Crystals of space group R3m that contain phosphorus: effective electron mass and band gap

The table lists effective electron mass and band gap for 11 crystals of space group R3m that contain phosphorus, calculated with r2SCAN in VASP 6.6.1.

| crystal | electron mass (mₑ) | band gap (eV) |
|---|---|---|
| AlGa3Sb3P | 0.156 | 0.3 |
| Al5SbAsP3 | 0.339 | 0.4 |
| Al5AsP3N | 0.235 | 0.4 |
| Y2ZnP2Br2 | 0.255 | 0.5 |
| B2PN | 0.398 | 0.6 |
| AlGa4P4N | 0.174 | 0.6 |
| GaIn4P5 | 0.097 | 0.9 |
| Sn2AsP | 0.412 | 1.0 |
| Ga5As4P | 0.072 | 1.1 |
| AlB4P4N | 0.362 | 1.4 |
| Al3Ga2As3P2 | 0.350 | 1.6 |

Within this set, effective electron mass does not follow band gap in any clear way. Of all entries, Al3Ga2As3P2 shows the largest band gap (1.6 eV) and AlGa3Sb3P the smallest (0.3 eV).